### Table of mean nearest-neighbour distance, net spin moment per atom and density for crystals that contain aluminium

For 15 crystals that contain aluminium, the mean nearest-neighbour distance, net spin moment per atom and density were calculated with PBE, using the unnamed plane-wave code, and are listed below. The mean atomic mass follows from the chemical formula and is not a result of the calculations.

\begin{tabular}{lrrrrr}
\hline
crystal & structure & mean atomic mass (u) & mean nearest-neighbour distance (Å) & net moment per atom (μB) & density (g/cm³) \\
\hline
AlCo3 & P-3m1 & 51 & 2.4742 & 0.000 & 7.322 \\
YTiAl2O6 & I-42m & 29 & 1.9489 & 0.100 & 4.853 \\
TiAlO3 & R-3 & 25 & 1.9030 & 0.200 & 4.184 \\
Al7Co4Cu3 & P3m1 & 44 & 2.4724 & 0.225 & 5.526 \\
Al7Co4Ag3 & P3m1 & 53 & 2.5360 & 0.234 & 6.114 \\
TiNbAl2Co4 & R-3m & 54 & 2.5358 & 0.375 & 6.956 \\
Al2FeBiO6 & R3 & 41 & 1.9629 & 0.500 & 6.544 \\
CrAlCoSb & P2\_1 & 65 & 2.5222 & 0.746 & 7.122 \\
ErAl2 & cubic Laves & 74 & 2.9455 & 0.851 & 6.011 \\
Al2Ga3Fe5 & C2/m & 54 & 2.6062 & 0.873 & 7.109 \\
Al2Fe2Co & C2/m & 45 & 2.4624 & 1.131 & 6.014 \\
AlFe6BiN2 & Fm-3m & 60 & 2.1093 & 1.160 & 8.411 \\
Mn3Al2Co6Sb & P-3m1 & 58 & 2.4604 & 1.168 & 7.852 \\
Mn2AlBi & Pmn2\_1 & 86 & 2.6380 & 1.434 & 8.073 \\
AlFe3Co4 & Im-3m & 54 & 2.4682 & 1.772 & 7.715 \\
\hline
\end{tabular}

AlFe3Co4 shows the largest net spin moment per atom in the table, 1.772 μB. The smallest net spin moment per atom, 0.000 μB, belongs to AlCo3. Ordering the crystals by net spin moment per atom shows that the mean atomic mass is generally higher where the net spin moment per atom is larger. The tendency does not hold for AlFe3Co4 compared with ErAl2. Although the net spin moment per atom of AlFe3Co4 is larger, at 1.772 μB against 0.851 μB, its mean atomic mass of 54 u is lower than the 74 u of ErAl2. Averaged over the 3 crystals that contain titanium, the net spin moment per atom is 0.225 μB. For the remaining crystals it is 0.841 μB.

Calculations of this kind do not show whether all of these crystals can be made. Some exist only on paper.